This table gives computed densities of states near the Fermi level for 11 crystals of three elements. The calculations used LDA as implemented in GPAW 26.7.0. We list the mean atomic mass for reference. It derives from the formula, not from the calculations.

```
crystal            DOS within 0.2 eV of the Fermi level (states/eV per atom)  mean atomic mass (u)
In3Ag2Au (Amm2)                                                        0.294                 126.2
Pt2SiGe (P2_1)                                                         0.306                 122.7
TaRuGe2 (Heusler)                                                      1.504                 106.8
MnInPd2 (Heusler)                                                      0.488                  95.6
Hf3VN4 (P4/mmm)                                                        0.506                  80.3
VRuGe (P-6m2)                                                          0.727                  74.9
Zr2HfN3 (P-3m1)                                                        0.298                  67.2
ScZnGe (P-62m)                                                         0.782                  61.0
Li2PdSb (F-43m)                                                        0.299                  60.5
MnAlCu2 (Heusler)                                                      0.385                  52.3
Nb3Cr2N5 (P-6m2)                                                       0.429                  45.3
```

Knowing the mean atomic mass of a crystal here does not indicate its density of states near the Fermi level in any clear way. At 1.504 states/eV per atom, TaRuGe2 shows the highest density of states near the Fermi level of the set. In3Ag2Au shows the lowest, with 0.294 states/eV per atom. Averaged over the 4 crystals that contain germanium, the density of states near the Fermi level is 0.830 states/eV per atom. The other crystals give a mean of 0.386 states/eV per atom.